# Computed formation energy and maximum atomic spin moment of crystals that contain sodium

I ran PBEsol calculations in VASP for 10 crystals that contain sodium, and the table gives their formation energy and maximum atomic spin moment.

```
crystal            structure  formation energy (eV/atom)  max. spin moment of an atom (μB)
NaVS2                    R3m                     -1.0284                             1.802
Na2CoNiO4               C2/m                     -1.2983                             0.813
NaMnO2                   P-1                     -1.7739                             3.462
Na2CuF4               P2_1/c                     -2.2352                             0.694
Na2Ta3MnO8               R3m                     -2.2766                             4.082
NaCr2CuF8               Immm                     -2.3370                             2.904
NaMnF3      cubic perovskite                     -2.3934                             4.455
Cs2NaCoF6               R-3m                     -2.4443                             3.090
NaHf2FeO6               Amm2                     -2.5051                             3.895
NaTi2O4                 Pnma                     -2.8666                             0.423
```

At the top of the formation energy range is NaVS2 with -1.0284 eV/atom, and at the bottom is NaTi2O4 with -2.8666 eV/atom. Knowing the maximum atomic spin moment of a crystal in this set says little about its formation energy.